Each row of the table below is one of 6 films with (001) faces that contain palladium. The columns give the work function and density of states near the Fermi level, which we calculated with PBEsol in SIESTA. As a first step, done beforehand, the crystal structures had been relaxed with PBE.

```
crystal,crystal structure,film,work function (eV),DOS within 0.2 eV of the Fermi level (states/eV per atom)
Pd(001),fcc,9.8 Å,5.17,2.21
Co2Ni2PdPt(001),–,"13 Å, Pd at the surface",4.72,1.31
PdSbS(001),P2_13,9.4 Å,4.80,0.44
PdSb2(001),Pa-3,9.8 Å,4.42,0.42
NiPdSi2(001),P2_1/m,17.8 Å,4.57,0.38
Ni3Pd2(001),C2/m,10.9 Å,4.65,1.67
```

- As a rule, a larger work function went along with a higher density of states near the Fermi level in this table. The rule was a tendency, and it had exceptions.
- The trend did not hold for every pair. PdSbS(001) had the larger work function (4.80 eV against 4.65 eV), yet its density of states near the Fermi level (0.44 states/eV per atom) was lower than that of Ni3Pd2(001) (1.67 states/eV per atom).
- The highest density of states near the Fermi level in the table belonged to Pd(001), with 2.21 states/eV per atom, and the lowest to NiPdSi2(001), with 0.38 states/eV per atom.